Below you will find 7 crystals of space group P6_3/mmc that contain carbon. Their density of states near the Fermi level and mean nearest-neighbour distance were computed with r2SCAN in GPAW 26.7.0. The mean atomic mass column is not computed by the method. It is fixed by the formula of each crystal.

| crystal | DOS within 0.2 eV of the Fermi level (states/eV per atom) | mean nearest-neighbour distance (Å) | mean atomic mass (u) |
|---|---|---|---|
| TiC | 0.1 | 2.0817 | 30 |
| Zr2InC | 0.3 | 2.5189 | 77 |
| Ti2AlC | 0.3 | 2.2997 | 34 |
| Nb2AlC | 0.4 | 2.3534 | 56 |
| Zr2SnC | 0.4 | 2.5086 | 78 |
| V2PC | 0.4 | 2.1590 | 36 |
| Ti2CdC | 0.5 | 2.3464 | 55 |

Crystals with a larger mean nearest-neighbour distance tend to have a higher mean atomic mass as well, though not in every case. The tendency does not hold for Zr2InC and Zr2SnC. The mean nearest-neighbour distance of Zr2InC is 2.5189 Å and that of Zr2SnC is 2.5086 Å, but the mean atomic mass of Zr2InC (77 u) is lower than that of Zr2SnC (78 u). The largest mean nearest-neighbour distance in the table belongs to Zr2InC (2.5189 Å). The smallest mean nearest-neighbour distance belongs to TiC (2.0817 Å).